## Tabulated defect formation energy and gap between filled and empty levels for point defects in crystals that contain tungsten

In the table that follows, 13 point defects in crystals that contain tungsten are listed together with their defect formation energy and gap between filled and empty levels, as calculated with PBE+D3(BJ) in GPAW.

| crystal | crystal structure | defect | defect formation energy (eV) | gap between filled and empty levels (eV) |
|---|---|---|---|---|
| W4Se7S | P3m1 | S-on-Se antisite (site 6 of 7), cell of 36 atoms | -0.60 | 0.74 |
| W2Mo2Se3S5 | Pm | Mo-on-W antisite (next to 4 S and 2 Se), cell of 24 atoms | -0.22 | 0.76 |
| WMoO4 | P-6m2 | W vacancy, cell of 23 atoms | 5.20 | 0.00 |
| WSeS | P-3m1 | S vacancy, +1.5% biaxial strain in the (0001) plane, cell of 23 atoms | 3.88 | 0.35 |
| W2Se3S | P3m1 | Se-on-W antisite (next to 6 Se), cell of 24 atoms | 5.05 | 0.00 |
| WMoTeSe3 | P3m1 | Se-on-W antisite (next to 6 Se), cell of 36 atoms | 4.25 | 0.00 |
| WMo3Se3S5 | P3m1 | W-on-Mo antisite (site 3 of 3), cell of 36 atoms | 0.25 | 0.59 |
| WMo3Se2S6 | Cm | S vacancy (site 2 of 6), cell of 23 atoms | 3.53 | 0.31 |
| W4Se5S3 | Cm | S vacancy (site 3 of 3), cell of 23 atoms | 3.75 | 0.44 |
| WMoTe2S2 | P-6m2 | Mo-on-W antisite, cell of 24 atoms | -0.21 | 0.00 |
| W3MoS8 | Pmm2 | S vacancy (site 4 of 4), cell of 23 atoms | 3.50 | 0.42 |
| W2Mo2Se5S3 | P3m1 | S-on-Mo antisite (next to 6 Se), cell of 36 atoms | 4.77 | 0.00 |
| W4TeSe7 | P3m1 | Se interstitial, cell of 37 atoms | 2.23 | 0.58 |

Crystals with a larger gap between filled and empty levels tend to have a lower defect formation energy. Comparison of the S vacancy in W4Se5S3 with the Mo-on-W antisite in WMoTe2S2 shows a departure from this pattern. The gap between filled and empty levels of the S vacancy in W4Se5S3 is larger (0.44 eV compared with 0.00 eV), whereas its defect formation energy is higher (3.75 eV compared with -0.21 eV). Of all entries, the defect formation energy of the W vacancy in WMoO4 is the highest, with 5.20 eV. The defect formation energy of the S-on-Se antisite in W4Se7S is the lowest, with -0.60 eV.

Energies are given for neutral defects. The pure elements serve as the reservoirs with which atoms are exchanged.